### Computed entropy at 298 K and electronic permittivity of crystals that contain arsenic

Calculated entropy at 298 K and electronic permittivity for 15 crystals that contain arsenic are given in the table. The calculations used PBEsol as implemented in VASP.

| crystal | entropy at 298 K (J/(K·mol of atoms)) | electronic relative permittivity |
|---|---|---|
| Al2AsP (I-42d) | 24.6 | 8.927 |
| ZrCoAs (half-Heusler) | 27.5 | 18.009 |
| AlGa2AsP2 (I-4m2) | 26.9 | 10.595 |
| YAsO4 (I4_1/amd) | 19.1 | 3.648 |
| Ga4AsP3 (P-4m2) | 27.9 | 11.329 |
| AlAs (zinc blende) | 27.7 | 9.569 |
| HgAs2O6 (P-31m) | 18.9 | 5.008 |
| Y2AsPO8 (I-4m2) | 17.5 | 3.485 |
| PbAs2O6 (P-31m) | 19.3 | 4.555 |
| Al2InAsP2 (I-4m2) | 27.0 | 9.574 |
| InAsO4 (I4_1/a) | 18.5 | 4.832 |
| Al3As2N (Cmc2_1) | 22.3 | 9.342 |
| Al2GaAs2P (Cm) | 27.7 | 10.127 |
| Al6AsN5 (P31m) | 13.7 | 5.885 |
| ScAsO4 (I4_1/amd) | 17.7 | 4.241 |

Crystals with a higher entropy at 298 K tend to have a higher electronic permittivity as well, although the trend is not strict. One departure from the trend: YAsO4 has a higher entropy at 298 K than Al6AsN5 (19.1 J/(K·mol of atoms) versus 13.7 J/(K·mol of atoms)), while its electronic permittivity is lower (3.648 versus 5.885). Although the entropy at 298 K is almost identical for ZrCoAs (27.5 J/(K·mol of atoms)) and Al2InAsP2 (27.0 J/(K·mol of atoms)), the electronic permittivity differs markedly: 18.009 against 9.574. At the upper end of the entropy at 298 K values is Ga4AsP3 with 27.9 J/(K·mol of atoms). At the lower end is Al6AsN5 with 13.7 J/(K·mol of atoms). Averaged over the 6 crystals that contain oxygen, the entropy at 298 K is 18.5 J/(K·mol of atoms). For the rest of the table the mean is 25.0 J/(K·mol of atoms).